# Maximum zone-centre phonon frequency without LO shift and minimum optical phonon frequency of crystals that contain cadmium

The table that follows gathers 9 crystals that contain cadmium together with their maximum zone-centre phonon frequency without LO shift and minimum optical phonon frequency. The values are not measured but calculated, with MACE-MPA-0 as implemented in MACE.

```json
[
  {"crystal": "CdCu2SiTe3Se", "structure": "Cm", "max. phonon at Γ, no LO shift (cm⁻¹)": 335, "min. optical phonon at Γ (cm⁻¹)": 46.4},
  {"crystal": "CdSnTe2", "structure": "R-3m", "max. phonon at Γ, no LO shift (cm⁻¹)": 116, "min. optical phonon at Γ (cm⁻¹)": 50.7},
  {"crystal": "VCdO3", "structure": "Cmmm", "max. phonon at Γ, no LO shift (cm⁻¹)": 840, "min. optical phonon at Γ (cm⁻¹)": -312.2},
  {"crystal": "Cd2RhW", "structure": "Heusler", "max. phonon at Γ, no LO shift (cm⁻¹)": 163, "min. optical phonon at Γ (cm⁻¹)": 48.1},
  {"crystal": "MgCdSe2", "structure": "R3m", "max. phonon at Γ, no LO shift (cm⁻¹)": 266, "min. optical phonon at Γ (cm⁻¹)": 45.1},
  {"crystal": "Zn3CdO4", "structure": "P3m1", "max. phonon at Γ, no LO shift (cm⁻¹)": 543, "min. optical phonon at Γ (cm⁻¹)": 47.3},
  {"crystal": "HfCd2SnO6", "structure": "R3", "max. phonon at Γ, no LO shift (cm⁻¹)": 638, "min. optical phonon at Γ (cm⁻¹)": 53.2},
  {"crystal": "MgZn2Cd2Te5", "structure": "R3m", "max. phonon at Γ, no LO shift (cm⁻¹)": 257, "min. optical phonon at Γ (cm⁻¹)": 21.4},
  {"crystal": "Cd4As2Se", "structure": "P-6m2", "max. phonon at Γ, no LO shift (cm⁻¹)": 257, "min. optical phonon at Γ (cm⁻¹)": -34.6}
]
```

The highest maximum zone-centre phonon frequency without LO shift in the table belongs to VCdO3 and the lowest to CdSnTe2. The minimum optical phonon frequency gives little indication of the maximum zone-centre phonon frequency without LO shift here. The two do not appear to be related in any clear way.

I have separated the 3 crystals that contain oxygen from the rest. Their mean maximum zone-centre phonon frequency without LO shift is 674 cm⁻¹, against 232 cm⁻¹ for the others. I find Cd2RhW and Zn3CdO4 almost equal in minimum optical phonon frequency (48.1 cm⁻¹ and 47.3 cm⁻¹), yet far apart in maximum zone-centre phonon frequency without LO shift (163 cm⁻¹ and 543 cm⁻¹).

The phonon frequencies in the table include negative values where the computed frequency is imaginary. I read each of these as a sign that the structure is not stable in this form.